Table of formation energy and volume per atom for crystals that contain strontium

Listed here are 11 crystals that contain strontium with their formation energy and volume per atom. The values come from calculations with MACE-MPA-0, run in MACE. Mean atomic masses in the table come directly from the formulas, not from the calculations.

| crystal | structure | mean atomic mass (u) | formation energy (eV/atom) | volume per atom (Å³) |
|---|---|---|---|---|
| SrLaGa8 | C2/m | 78.4 | -0.475 | 21.281 |
| SrHf2PbS6 | Amm2 | 84.4 | -1.409 | 23.810 |
| SrCdRuO4 | I4mm | 52.2 | -1.553 | 13.586 |
| SrZrSnPbO6 | I-4 | 60.1 | -2.489 | 14.173 |
| Sr2HfPbO6 | P4/mmm | 65.7 | -2.635 | 14.893 |
| Sr2TiSnO6 | Amm2 | 43.8 | -2.810 | 13.168 |
| Sr3Ti2RuO9 | P-3m1 | 40.2 | -2.841 | 12.399 |
| Sr2ZrNbO6 | Fm-3m | 45.5 | -3.116 | 14.149 |
| Sr2LaNbO6 | I4/m | 50.3 | -3.117 | 15.630 |
| Sr3HfTaNbO9 | Amm2 | 57.3 | -3.136 | 13.757 |
| Sr2ZrHfO6 | Amm2 | 54.1 | -3.437 | 14.555 |

The volume per atom and the mean atomic mass mostly rise together in this table. Compared with SrZrSnPbO6, Sr2LaNbO6 has a larger volume per atom, 15.630 Å³ against 14.173 Å³. Even so, its mean atomic mass of 50.3 u is lower than that of SrZrSnPbO6, 60.1 u. In this set the volume per atom is largest for SrHf2PbS6 (23.810 Å³) and smallest for Sr3Ti2RuO9 (12.399 Å³).